The table lists the distance to the site's neighbours and change in volume per atom of 11 point defects in crystals that contain oxygen, as calculated with MACE-MPA-0 in MACE.

```
crystal    crystal structure                      defect  mean distance to neighbours (Å)  change in volume (%)
HfO2                  P2_1/c                      25% Ta                            2.105                  -2.0
Sr3BPO3             P6_3/mmc                     12.5% S                            3.306                  -0.2
ZnO                rock salt                     6.25% H                            2.145                   0.1
SiGeO4                P2_1/c  Cr-doped, cell of 48 atoms                            1.954                   0.1
MgZn2CdO4               Amm2                    12.5% Fe                            2.041                   0.3
SrTiO3                I4/mcm  Pt-doped, cell of 40 atoms                            2.013                   0.5
KAlSiO4                 P31c                      25% Ba                            2.980                   0.8
SmO                rock salt                      25% La                            2.491                   2.7
Sr2In2O5                Ima2                        5% P                            2.460                   3.0
In3BiO6                   R3  Pb-doped, cell of 30 atoms                            2.522                   3.1
LuBO3                   R-3c                    16.7% Zn                            1.847                   4.3
```

The change in volume per atom is largest for LuBO3 with 16.7% Zn, at 4.3 %, and smallest for HfO2 with 25% Ta, at -2.0 %. Within this table, the distance to the site's neighbours and the change in volume per atom appear to be unrelated.